The table below lists the surface energy and mean nearest-neighbour distance of 9 films with (010) faces, all calculated with PET-MAD-S 1.6 in UPET 0.3.1.

```
crystal        crystal structure    film  surface energy (J/m²)  mean nearest-neighbour distance (Å)
Ga3AlN4(010)                  Cm   4.8 Å                    2.1                                1.849
Ca2SnO4(010)                Pbam   9.7 Å                    1.5                                2.122
PdPtGe2(010)              Pmn2_1  11.4 Å                    1.4                                2.484
YHfCoNi(010)              Pmc2_1  10.3 Å                    1.6                                2.522
TaW3Si8(010)                Cmmm   7.9 Å                    2.1                                2.529
In3SbAsP(010)                 Cm   8.7 Å                    0.5                                2.598
Cd3TeSeS(010)               Imm2  11.1 Å                    0.3                                2.602
Cd3Te2Se(010)               Imm2  20.6 Å                    0.3                                2.712
Zn2Al3(010)                 Immm  21.3 Å                    1.1                                2.765
```

The largest mean nearest-neighbour distance in the table belongs to Zn2Al3(010) (2.765 Å). The smallest mean nearest-neighbour distance belongs to Ga3AlN4(010) (1.849 Å). There is a general tendency for the surface energy to be lower in crystals whose mean nearest-neighbour distance is larger. Exceptions exist. Take TaW3Si8(010): its mean nearest-neighbour distance, 2.529 Å, is larger than that of Ca2SnO4(010), 2.122 Å. Yet its surface energy, 2.1 J/m², is higher than that of Ca2SnO4(010), 1.5 J/m².